These are my EAM results from LAMMPS 22 Jul 2025 for 8 crystals of space group Cmme, listing the volume per atom and lattice parameter b of each.

\begin{tabular}{lrr}
\hline
crystal & volume per atom (Å³) & b (Å) \\
\hline
FeCo & 11.371 & 4.01 \\
CoCu & 11.749 & 4.16 \\
FeMo & 13.861 & 4.30 \\
WMo3 & 15.707 & 4.46 \\
W2Mo & 15.804 & 4.47 \\
TaWMo4 & 16.011 & 4.49 \\
AuPt & 16.446 & 4.78 \\
TaW & 16.812 & 4.56 \\
\hline
\end{tabular}

I get the largest lattice parameter b for AuPt, 4.78 Å, and the smallest lattice parameter b for FeCo, 4.01 Å. The lattice parameter b and the volume per atom follow each other fairly well: a larger lattice parameter b mostly means a larger volume per atom, with some exceptions. One case that doesn't fit is AuPt compared with TaW. The lattice parameter b of AuPt is 4.78 Å and that of TaW is 4.56 Å, but the volume per atom of AuPt (16.446 Å³) is smaller than the 16.812 Å³ of TaW.